### Distance to the site's neighbours and change in volume per atom of point defects in crystals that contain indium

For 13 point defects in crystals that contain indium we have calculated the distance to the site's neighbours and change in volume per atom with PBEsol, using Quantum ESPRESSO, and the results are collected in the following table.

\begin{tabular}{lrrrr}
\hline
crystal & crystal structure & defect & mean distance to neighbours (Å) & change in volume (\%) \\
\hline
Sr2In2O5 & Ima2 & 5\% P & 2.49 & 2.886 \\
CuInS2 & I-42d & Pb-doped, cell of 32 atoms & 2.77 & 5.122 \\
AlInO2 & P6\_3/mmc & Pt-doped, cell of 32 atoms & 2.10 & -1.591 \\
Nb2InC & P6\_3/mmc & Al-doped, cell of 32 atoms & 3.06 & -0.856 \\
ScInO3 & R-3 & 16.7\% Cl & 2.85 & 18.908 \\
In3As2P & P3m1 & S-doped, cell of 24 atoms & 2.66 & 1.266 \\
GaInP2 & P-4m2 & Si-doped, cell of 32 atoms & 2.46 & 0.394 \\
Y2Sc5InN8 & Cmmm & 25\% Zr & 2.21 & -1.610 \\
Al2In4Sb3P3 & P3m1 & Si-doped, cell of 36 atoms & 2.62 & 0.127 \\
AlGaInN3 & P3m1 & 25\% Ge & 1.96 & 0.823 \\
In2SbAs & P3m1 & 25\% Zn & 2.56 & -7.074 \\
YIn3N4 & Pm-3m & 6.25\% C & 2.36 & 0.546 \\
In2Ag9Au & P4/mmm & 11.1\% Pt & 2.88 & -1.433 \\
\hline
\end{tabular}

The change in volume per atom ranges from -7.074 % for In2SbAs with 25% Zn up to 18.908 % for ScInO3 with 16.7% Cl. Within this set of crystals, the distance to the site's neighbours and the change in volume per atom vary without any clear connection between them.